The following 13 crystals of two elements were calculated with rev-vdW-DF2 in CP2K 2026.2, and the table gives their mean nearest-neighbour distance and elastic constant C44.

| crystal | structure | mean nearest-neighbour distance (Å) | C44 (GPa) |
|---|---|---|---|
| GeSn | R-3m | 2.676 | 21 |
| AlAs | zinc blende | 2.480 | 52 |
| YN | rock salt | 2.449 | 124 |
| PbTe | rock salt | 3.301 | 14 |
| AlIr | CsCl type | 2.606 | 130 |
| Sn3N4 | I-43d | 2.090 | 79 |
| AlRu | CsCl type | 2.601 | 123 |
| InSe | R3m | 2.689 | 10 |
| CdTe | zinc blende | 2.865 | 17 |
| Sb2Se3 | R-3m | 2.886 | 27 |
| TaAs | I4_1md | 2.621 | 82 |
| SiSn | zinc blende | 2.634 | 45 |
| GaRu | CsCl type | 2.622 | 108 |

The largest mean nearest-neighbour distance in the table belongs to PbTe (3.301 Å), the smallest to Sn3N4 (2.090 Å). In general, the elastic constant C44 is lower where the mean nearest-neighbour distance is larger. The relation is a tendency, not a rule.

The tendency does not hold for AlIr compared with Sn3N4. With a larger mean nearest-neighbour distance (2.606 Å, against 2.090 Å for Sn3N4), AlIr has a higher elastic constant C44, 130 GPa against 79 GPa. With almost equal mean nearest-neighbour distances, 2.480 Å for AlAs and 2.449 Å for YN, the two crystals differ clearly in elastic constant C44, at 52 GPa and 124 GPa.